For 12 crystals that contain copper, the table gives the formation energy, volume per atom and density obtained from SevenNet-l3i5 calculations in SevenNet. From the formula alone follows the mean atomic mass, which is therefore not a calculated quantity.

| crystal | structure | mean atomic mass (u) | formation energy (eV/atom) | volume per atom (Å³) | density (g/cm³) |
|---|---|---|---|---|---|
| Al2Cu | CdI2 type | 39.17 | -0.083 | 14.6 | 4.4 |
| NiCuSe2S2 | P2/m | 57.38 | -0.152 | 17.5 | 5.5 |
| Cu2H3IO3 | R-3m | 33.89 | -0.645 | 12.3 | 4.6 |
| Al2CuS2O2 | Imma | 30.52 | -1.442 | 12.9 | 3.9 |
| NiCu4Ag | Pm | 70.12 | 0.083 | 12.8 | 9.1 |
| Ga2Cu4O7 | P6_3/mmc | 38.89 | -0.917 | 11.4 | 5.7 |
| CoCu2Pt | R3m | 95.28 | 0.033 | 12.7 | 12.4 |
| Cu3Pt | Fm-3m | 96.43 | -0.084 | 12.7 | 12.6 |
| CaCu3Ru4O12 | Im-3 | 41.35 | -1.050 | 10.5 | 6.5 |
| Zn4Cu2AuPt | Pmmm | 97.58 | -0.248 | 14.4 | 11.3 |
| GaInCu2S4 | I-4 | 54.98 | -0.538 | 20.4 | 4.5 |
| CuIr | CsCl type | 127.88 | 0.291 | 13.2 | 16.1 |

The formation energy and the mean atomic mass tend to rise together: crystals with a higher formation energy mostly show a higher mean atomic mass. Compare Al2Cu and Zn4Cu2AuPt. Although the formation energy of Al2Cu is higher (-0.083 eV/atom against -0.248 eV/atom), its mean atomic mass (39.17 u) is lower than the 97.58 u of Zn4Cu2AuPt.

Calculations of this kind do not show whether all of these crystals can be made, and some exist only on paper.